### Comparing gap between filled and empty levels and distance to the site's neighbours across titanium-doped crystals that contain silicon

The table below gives the gap between filled and empty levels and distance to the site's neighbours for 8 titanium-doped crystals that contain silicon. All numbers come from PBEsol calculations run in VASP 6.6.1.

| crystal | crystal structure | defect | gap between filled and empty levels (eV) | mean distance to neighbours (Å) |
|---|---|---|---|---|
| SnSiO4 | P-42_1m | Ti-doped, cell of 24 atoms | 1.742 | 1.9627 |
| ZrHfSi2O8 | I-4m2 | Ti-doped, cell of 36 atoms | 4.191 | 1.7754 |
| SiGeO4 | Cmmm | Ti-doped, cell of 24 atoms | 1.917 | 1.9231 |
| Sc2Si2O7 | C2/m | Ti-doped, cell of 33 atoms | 0.323 | 2.0618 |
| HfSiS | P4/nmm | Ti-doped, −1% biaxial strain in the (001) plane, cell of 24 atoms | 0.000 | 2.6524 |
| VCoNiSi3 | R3m | Ti-doped, cell of 24 atoms | 0.000 | 2.3595 |
| ZrSiS | P4/nmm | Ti-doped, −2.4% biaxial strain in the (001) plane, cell of 24 atoms | 0.000 | 2.6561 |
| ZrHfSi2S2 | P4mm | Ti-doped, cell of 24 atoms | 0.000 | 2.6645 |

Crystals with a larger distance to the site's neighbours tend to have a smaller gap between filled and empty levels. This is a general trend and not a strict rule. The mean gap between filled and empty levels differs between two groups. It is 2.043 eV for the 4 crystals that contain oxygen. It is 0.000 eV for the others.